# Table of band gaps: crystals of space group I-4m2 that contain oxygen

I computed the band gaps for 10 crystals of space group I-4m2 that contain oxygen with LDA, using VASP, and collect the results in the following table. I obtained the mean atomic mass from the formula of each crystal, not from the calculations.

| crystal | mean atomic mass (u) | band gap (eV) |
|---|---|---|
| LuScV2O8 | 37 | 2.69 |
| HfTiGe2O8 | 42 | 2.93 |
| TiNbO4 | 34 | 0.00 |
| MgZn4O5 | 37 | 1.11 |
| LuScTa2O8 | 59 | 3.91 |
| FeO | 36 | 0.00 |
| LaNbGe2O8 | 42 | 2.50 |
| TiVO4 | 27 | 0.00 |
| LuNbSiGeO8 | 41 | 3.08 |
| LuScNb2O8 | 44 | 3.54 |

- When I follow one element down its group, the band gap increases without exception: LuScV2O8 2.69 eV, LuScNb2O8 3.54 eV, LuScTa2O8 3.91 eV.
- Crystals with a larger band gap mostly have a higher mean atomic mass as well.
- I note an exception in LuNbSiGeO8 and LaNbGe2O8: LuNbSiGeO8 has the larger band gap (3.08 eV, against 2.50 eV for LaNbGe2O8), while its mean atomic mass of 41 u is lower than the 42 u of LaNbGe2O8.

I keep in mind that LDA usually gives band gaps smaller than those measured.